Calculated Fermi velocity, formation energy, density of states near the Fermi level and mean nearest-neighbour distance of crystals of three elements

Calculations with PBEsol in Quantum ESPRESSO give the Fermi velocity, formation energy, density of states near the Fermi level and mean nearest-neighbour distance of the 15 crystals of three elements listed in the table below.

| crystal | mean Fermi velocity (×10⁵ m/s) | formation energy (eV/atom) | DOS within 0.2 eV of the Fermi level (states/eV per atom) | mean nearest-neighbour distance (Å) |
|---|---|---|---|---|
| LiSnPb2 (Heusler) | 7.96 | -0.09 | 0.566 | 3.2386 |
| Li2MgTl (Heusler) | 10.16 | -0.23 | 0.304 | 2.8840 |
| Cd2BiCl (R3m) | 3.97 | -0.19 | 0.214 | 2.7933 |
| BaTaSe2 (P-6m2) | 4.72 | -0.71 | 0.498 | 2.7431 |
| HgGeSb2 (R3m) | 4.97 | 0.17 | 0.321 | 2.6873 |
| PtWGe2 (Heusler) | 6.61 | 0.10 | 0.264 | 2.6833 |
| NiPtRu2 (C2/m) | 3.06 | 0.10 | 1.424 | 2.5863 |
| TiCo2Mo (Cmmm) | 3.40 | -0.12 | 1.041 | 2.5745 |
| TiMoSi (P3m1) | 3.14 | -0.10 | 0.623 | 2.5329 |
| FeNi2Pt (R-3m) | 3.33 | -0.01 | 1.029 | 2.4833 |
| Zr2SiC (R-3m) | 5.68 | -0.79 | 0.346 | 2.4241 |
| CoMoSi (half-Heusler) | 1.87 | -0.24 | 1.313 | 2.3760 |
| HfWC2 (P-3m1) | 3.93 | -0.15 | 0.417 | 2.2412 |
| V2SiC (R-3m) | 2.88 | -0.52 | 0.958 | 2.1517 |
| TiCuO2 (R-3m) | 3.05 | -2.03 | 0.560 | 1.8993 |

Of all the crystals in the table, NiPtRu2 has the highest density of states near the Fermi level, 1.424 states/eV per atom, and Cd2BiCl the lowest, 0.214 states/eV per atom. The density of states near the Fermi level tends to run against the Fermi velocity. Crystals whose Fermi velocity is higher mostly show a lower density of states near the Fermi level, though not in every case. Exceptions exist, and LiSnPb2 and Cd2BiCl provide one. Although LiSnPb2 has the higher Fermi velocity of the two, 7.96 ×10⁵ m/s against 3.97 ×10⁵ m/s, its density of states near the Fermi level of 0.566 states/eV per atom is higher than that of Cd2BiCl, 0.214 states/eV per atom. It is useful to split the table. The 3 crystals that contain molybdenum average 0.992 states/eV per atom in density of states near the Fermi level, while the others average 0.575 states/eV per atom. The Fermi velocity of NiPtRu2 (3.06 ×10⁵ m/s) is close to that of TiCuO2 (3.05 ×10⁵ m/s). Their density of states near the Fermi level, however, differs clearly, 1.424 states/eV per atom against 0.560 states/eV per atom.